**The band gaps of crystals of four elements**

Here we turn to 7 crystals of four elements. Their band gaps, as calculated with M08-SO in VASP 6.6.1, are listed in the table that follows. The geometries entering these calculations come from a prior relaxation with HSE06. Only the mean atomic mass stands apart from the calculated values, because it is determined by the formula.

<table>
<tr><th>crystal</th><th>structure</th><th>band gap (eV)</th><th>mean atomic mass (u)</th></tr>
<tr><td>Ga2Cu2Te3S</td><td>C2</td><td>3.472</td><td>85.17</td></tr>
<tr><td>Ga2Cu2Te3S</td><td>Pc</td><td>3.047</td><td>85.17</td></tr>
<tr><td>HfCdCu2S4</td><td>I-42m</td><td>4.709</td><td>68.28</td></tr>
<tr><td>CdCu2SnS4</td><td>I-42m</td><td>3.369</td><td>60.81</td></tr>
<tr><td>Ba2AlGa3O8</td><td>P3</td><td>7.134</td><td>45.63</td></tr>
<tr><td>BaAlGaO4</td><td>P6_3</td><td>7.248</td><td>42.58</td></tr>
<tr><td>Ba2Al3GaO8</td><td>P3</td><td>7.316</td><td>39.52</td></tr>
</table>

On the whole, crystals with a higher mean atomic mass tend to have a smaller band gap, although the trend is not without exceptions. Ga2Cu2Te3S (C2) is one case that doesn't fit. Its mean atomic mass of 85.17 u is higher than the 60.81 u of CdCu2SnS4. Its band gap of 3.472 eV is larger than the 3.369 eV of CdCu2SnS4. The 4 crystals that contain sulfur have a mean band gap of 3.649 eV, while the remaining ones average 7.233 eV. The band gap is largest for Ba2Al3GaO8, where it reaches 7.316 eV, and smallest for Ga2Cu2Te3S (Pc), where it comes to 3.047 eV.